# Elastic constant C44, volume per atom and longitudinal speed of sound of crystals of two elements

Below are the elastic constant C44, volume per atom and longitudinal speed of sound of 18 crystals of two elements. The calculations used rev-vdW-DF2 as implemented in CP2K.

| crystal | structure | C44 (GPa) | volume per atom (Å³) | longitudinal speed of sound (km/s) |
|---|---|---|---|---|
| Rb2Te | antifluorite | 5.53 | 51.6 | 2.5 |
| Au3N | ReO3 type | 7.25 | 19.8 | 3.2 |
| MgAl | R-3m | 26.70 | 20.0 | 6.1 |
| InAs | zinc blende | 31.50 | 29.6 | 3.9 |
| GeSn | zinc blende | 33.69 | 30.3 | 3.9 |
| GaAs | zinc blende | 47.42 | 23.8 | 4.7 |
| LuZn | CsCl type | 54.36 | 20.8 | 3.5 |
| Ag3Pt | Cu3Au type | 56.66 | 17.0 | 3.8 |
| WN | wurtzite | 60.45 | 11.7 | 5.4 |
| Al2Cu | antifluorite | 61.17 | 16.1 | 6.4 |
| LuAl3 | Cu3Au type | 65.16 | 18.2 | 5.3 |
| IrPb | NiAs type | 69.19 | 22.2 | 3.4 |
| NbAs | I4_1md | 84.20 | 17.9 | 6.0 |
| AlRu | CsCl type | 122.87 | 13.6 | 6.7 |
| BAs | zinc blende | 143.60 | 13.9 | 7.6 |
| GaN | rock salt | 201.40 | 9.8 | 7.5 |
| NbB2 | P6/mmm | 217.52 | 9.2 | 9.0 |
| SiC3 | P-4m2 | 307.29 | 8.1 | 13.8 |

- SiC3 has the highest elastic constant C44 in the table, 307.29 GPa, and Rb2Te has the lowest elastic constant C44, 5.53 GPa.
- Crystals with a larger volume per atom mostly have a lower elastic constant C44.
- GaAs and Au3N go against this tendency. GaAs has the larger volume per atom (23.8 Å³ against 19.8 Å³), yet its elastic constant C44 is higher: 47.42 GPa against 7.25 GPa.